Computed density, lattice parameter c and volume per atom of crystals of space group P6/mmm

This data set holds 6 crystals of space group P6/mmm with their density, lattice parameter c and volume per atom, all calculated with vdW-DF-C09 using SIESTA.

| crystal | density (g/cm³) | c (Å) | volume per atom (Å³) |
|---|---|---|---|
| BaSi2 | 4.31 | 4.945 | 24.86 |
| YGa2 | 6.20 | 4.015 | 20.37 |
| LaPd5 | 10.36 | 4.416 | 17.92 |
| LaIr5 | 17.38 | 4.288 | 17.52 |
| LaCu5 | 8.34 | 4.045 | 15.15 |
| AlB2 | 3.11 | 3.283 | 8.64 |

Of all entries, BaSi2 had the largest lattice parameter c, at 4.945 Å, and AlB2 the smallest, at 3.283 Å. In most pairs of crystals, the one with the larger lattice parameter c also had the larger volume per atom. Not every pair followed it. LaIr5 had a larger lattice parameter c than YGa2 (4.288 Å against 4.015 Å), but a volume per atom of 17.52 Å³, which was smaller than the 20.37 Å³ of YGa2.